# Crystals that contain carbon: density of states near the Fermi level and Fermi velocity

This table holds calculated values of the density of states near the Fermi level and Fermi velocity for 7 crystals that contain carbon. The calculations were done in FLEUR at the PBE level. Before these calculations, the structures were relaxed with a different method, r2SCAN. The mean atomic mass is not a calculated result. It follows directly from the chemical formula.

| crystal | structure | DOS within 0.2 eV of the Fermi level (states/eV per atom) | mean Fermi velocity (×10⁵ m/s) | mean atomic mass (u) |
|---|---|---|---|---|
| SiC | WC type | 0.277 | 10.84 | 20.05 |
| ZrC | rock salt | 0.154 | 5.62 | 51.62 |
| WSiC | I4mm | 0.609 | 4.95 | 74.65 |
| WMoSiC | Pmm2 | 0.469 | 3.82 | 79.97 |
| SiC | Pmma | 0.203 | 7.96 | 20.05 |
| VWC2 | Pmm2 | 0.739 | 2.94 | 64.70 |
| TaWSiC | R3m | 0.721 | 4.17 | 101.22 |

VWC2 has the highest density of states near the Fermi level of the table, 0.739 states/eV per atom. At the other end is ZrC, with 0.154 states/eV per atom. Crystals with a higher density of states near the Fermi level mostly have a lower Fermi velocity, although this is a tendency rather than a strict rule. Compare SiC (WC type) with ZrC. Although the density of states near the Fermi level of SiC (WC type) (0.277 states/eV per atom) is higher than that of ZrC (0.154 states/eV per atom), the Fermi velocity of SiC (WC type) (10.84 ×10⁵ m/s) is higher than that of ZrC (5.62 ×10⁵ m/s). Averaged over the 4 crystals that contain tungsten, the density of states near the Fermi level is 0.634 states/eV per atom, compared with 0.211 states/eV per atom for the remaining crystals.